The table below lists the Poisson's ratio and Debye temperature of 13 crystals of space group P-6m2, all calculated with PET-OMat-S in UPET.

```
crystal     Poisson's ratio  elastic Debye temperature (K)
Ta7NbN8                0.28                          533.0
Ti4AlPbC2              0.21                          510.1
CuRu3                  0.28                          459.1
TiTaCo6                0.31                          432.1
Ni2CuRu                0.32                          414.6
Pt3Ru3W2               0.30                          378.5
TiGa2Ag                0.27                          345.0
NaYNi4Si2              0.26                          342.1
SrAlSn                 0.23                          265.9
Ca3Te2Se               0.26                          246.8
Fe2TeSe                0.38                          191.6
Al2AgPdSn2             0.42                          155.8
RbKSr6                 0.27                          117.0
```

The Poisson's ratio ranges from 0.21 for Ti4AlPbC2 up to 0.42 for Al2AgPdSn2. Knowing the Debye temperature of a crystal here tells us little about its Poisson's ratio.